**Point defects in crystals that contain caesium: distance to the site's neighbours and change in volume per atom**

This table holds distance to the site's neighbours and change in volume per atom of 16 point defects in crystals that contain caesium. Each value is a MACE-MPA-0 result from MACE 0.3.16.

| crystal | crystal structure | defect | mean distance to neighbours (Å) | change in volume (%) |
|---|---|---|---|---|
| CsMgCl3 | P6_3/mmc | Ba-doped, cell of 30 atoms | 3.622 | -4.49 |
| Cs2P3 | Fmmm | 12.5% Sr | 3.340 | -3.79 |
| CsCl | CsCl type | 12.5% Ba | 3.438 | -2.70 |
| CsPb2Br5 | I4/mcm | K-doped, cell of 32 atoms | 3.748 | -1.40 |
| CsYCdSe3 | Cmcm | 16.7% Al | 2.431 | -0.17 |
| CsY2AsC | P4mm | 25% Ca, +1% biaxial strain in the (001) plane | 2.582 | 0.25 |
| Cs2BrCl | R-3m | S-doped, cell of 28 atoms | 3.461 | 0.29 |
| CsCdF3 | cubic perovskite | Hg-doped, cell of 35 atoms | 2.342 | 0.98 |
| CsAuO | I4/mmm | 25% F | 2.264 | 1.65 |
| CsCuO | Cmcm | 25% F | 2.031 | 2.15 |
| CsAgF3 | I4/mcm | 4.17% Cl | 2.395 | 2.89 |
| CsCdBr3 | cubic perovskite | 25% Au | 2.828 | 4.04 |
| Cs2Rb2BrCl3 | Pmm2 | 16.7% Te, +0.8% biaxial strain in the (100) plane | 3.974 | 5.40 |
| Cs2LiCl3 | Cmcm | Te-doped, cell of 24 atoms | 2.712 | 5.46 |
| Cs2SiAs2 | Ibam | 25% Sn | 2.624 | 7.98 |
| Cs2NaYF6 | Fm-3m | 16.7% S | 2.949 | 18.87 |

In this table, change in volume per atom and distance to the site's neighbours show no clear relation. Of the crystals listed, 3 contain fluorine. For them the change in volume per atom averages 7.58 %. The remaining crystals average 1.13 %. Nearly equal change in volume per atom (5.40 % for Cs2Rb2BrCl3 with 16.7% Te, 5.46 % for Te-doped Cs2LiCl3) comes here with clearly different distance to the site's neighbours, 3.974 Å against 2.712 Å.